### Density, mean nearest-neighbour distance and formation energy computed for crystals that contain bromine

This file covers 10 crystals that contain bromine. Their density, mean nearest-neighbour distance and formation energy are results of calculations with PBEsol in ABINIT, not measured values. The column of mean atomic mass is computed from composition, not from the calculations.

```
crystal             density (g/cm³)  mean atomic mass (u)  mean nearest-neighbour distance (Å)  formation energy (eV/atom)
RbAu3PBr (P3m1)               7.680                   131                                 2.57                       -0.28
Rb2Au6P2IBr (P3m1)            7.534                   135                                 2.59                       -0.27
Na2BrF (P4/mmm)               2.922                    36                                 2.72                       -2.00
Rb2SeBr6 (Fm-3m)              4.214                    81                                 2.82                       -1.09
Cs2SeBr6 (Fm-3m)              4.489                    92                                 2.84                       -1.14
CsSnBrCl2 (P4/mmm)            3.769                    80                                 3.02                       -1.45
In2BrF (P4/mmm)               4.715                    82                                 3.06                       -0.91
KPbIBrCl (Pmmm)               3.938                    98                                 3.14                       -1.26
TlPbI2Br (P4/mmm)             5.529                   149                                 3.25                       -0.71
Cs2BrF (P4/mmm)               3.888                    91                                 3.39                       -2.16
```

As a tendency, the formation energy is higher for crystals whose density is higher. One case that departs from this is RbAu3PBr, whose density of 7.680 g/cm³ exceeds the 7.534 g/cm³ of Rb2Au6P2IBr, while its formation energy of -0.28 eV/atom is lower than the -0.27 eV/atom of Rb2Au6P2IBr. The density ranges from 2.922 g/cm³ for Na2BrF to 7.680 g/cm³ for RbAu3PBr.